**Lattice parameter a and density across crystals of space group P-62m that contain germanium**

VASP calculations with r2SCAN give the lattice parameter a and density of the 8 crystals of space group P-62m that contain germanium listed here.

| crystal | a (Å) | density (g/cm³) |
|---|---|---|
| CaAuGe | 7.02 | 8.2 |
| Pd2Ge | 6.69 | 10.5 |
| ScAgGe | 6.89 | 6.8 |
| Pt2Ge | 6.72 | 16.5 |
| YAgGe | 7.14 | 7.2 |
| ScRuGe | 6.96 | 7.5 |
| HfFeGe | 6.49 | 11.4 |
| Ni2Ge | 6.50 | 9.0 |

YAgGe has the largest lattice parameter a (7.14 Å), HfFeGe the smallest (6.49 Å). Lattice parameter a and density tend to move in opposite directions across the table. Compared with ScAgGe, CaAuGe has a larger lattice parameter a, 7.02 Å against 6.89 Å, but a higher density, 8.2 g/cm³ against 6.8 g/cm³. The trend also fails for Pt2Ge versus Ni2Ge, where the larger lattice parameter a of Pt2Ge (6.72 Å vs. 6.50 Å) is accompanied by a higher density (16.5 g/cm³ vs. 9.0 g/cm³). Down the group, the lattice parameter a rises at each step: Ni2Ge 6.50 Å, Pd2Ge 6.69 Å, Pt2Ge 6.72 Å.